Gold vacancies in crystals that contain gold: computed density of states near the Fermi level and defect formation energy

We calculate the density of states near the Fermi level and defect formation energy of 18 gold vacancies in crystals that contain gold with PBE, using VASP 6.6.1, and collect the results in the table below.

| crystal | crystal structure | defect | DOS within 0.4 eV of the Fermi level (states/eV per atom) | defect formation energy (eV) |
|---|---|---|---|---|
| AlAu2 | I4/mmm | Au vacancy, cell of 26 atoms | 0.288 | −0.03 |
| InAgAu3 | P3m1 | Au vacancy (next to 3 Ag, 6 Au and 2 In), cell of 29 atoms | 0.382 | 0.27 |
| NaAu2 | cubic Laves | Au vacancy, cell of 23 atoms | 0.262 | 0.38 |
| Au | hcp | Au vacancy, cell of 35 atoms | 0.282 | 0.44 |
| ZnAu | CsCl type | Au vacancy, cell of 31 atoms | 0.252 | 0.44 |
| CoAuSi4 | C2/m | Au vacancy, −0.8% biaxial strain in the (10-10) plane, cell of 23 atoms | 0.294 | 0.58 |
| CuAu7 | C2/m | Au vacancy (site 3 of 4), cell of 23 atoms | 0.294 | 0.62 |
| AuSn | NiAs type | Au vacancy, cell of 31 atoms | 0.369 | 0.63 |
| Cu3AuSn4 | P2/m | Au vacancy, cell of 31 atoms | 0.376 | 0.85 |
| La2Au5Pd5 | P-3m1 | Au vacancy (8-fold site), cell of 35 atoms | 0.447 | 0.85 |
| Fe2Ni2CuAu | Pm | Au vacancy, cell of 35 atoms | 0.907 | 0.85 |
| MnAu2 | I4/mmm | Au vacancy, cell of 26 atoms | 0.393 | 0.90 |
| CuAu | P4/mmm | Au vacancy, cell of 31 atoms | 0.300 | 1.01 |
| La2Au3Sb | Pmm2 | Au vacancy (next to 1 Au and 2 Sb), +1% biaxial strain in the (001) plane, cell of 23 atoms | 0.649 | 1.14 |
| Cu3Au | Cu3Au type | Au vacancy, cell of 31 atoms | 0.298 | 1.27 |
| AuSb2 | Pa-3 | Au vacancy, cell of 23 atoms | 0.477 | 1.31 |
| Ta5AuS | F-43m | Au vacancy, cell of 27 atoms | 0.619 | 2.21 |
| Zr3Au | Pm-3n | Au vacancy, cell of 31 atoms | 1.090 | 2.65 |

The density of states near the Fermi level spans from 0.252 states/eV per atom for the Au vacancy in ZnAu to 1.090 states/eV per atom for the Au vacancy in Zr3Au. The density of states near the Fermi level and the defect formation energy tend to move together: where the density of states near the Fermi level is higher, the defect formation energy is usually higher too. A comparison of the Au vacancy in InAgAu3 and the Au vacancy in CuAu7 runs against this tendency. The Au vacancy in InAgAu3 has the higher density of states near the Fermi level of the two (0.382 states/eV per atom against 0.294 states/eV per atom), while its defect formation energy (0.27 eV) is lower than that of the Au vacancy in CuAu7 (0.62 eV). A further exception appears for the Au vacancy in La2Au5Pd5 and the Au vacancy in Cu3Au. Although the Au vacancy in La2Au5Pd5 has the higher density of states near the Fermi level, with 0.447 states/eV per atom against 0.298 states/eV per atom for the Au vacancy in Cu3Au, the calculation gives the Au vacancy in La2Au5Pd5 a defect formation energy of 0.85 eV, which is lower than the 1.27 eV of the Au vacancy in Cu3Au. The protocol considers neutral defects only and references their energies to the pure elements for the exchanged atoms.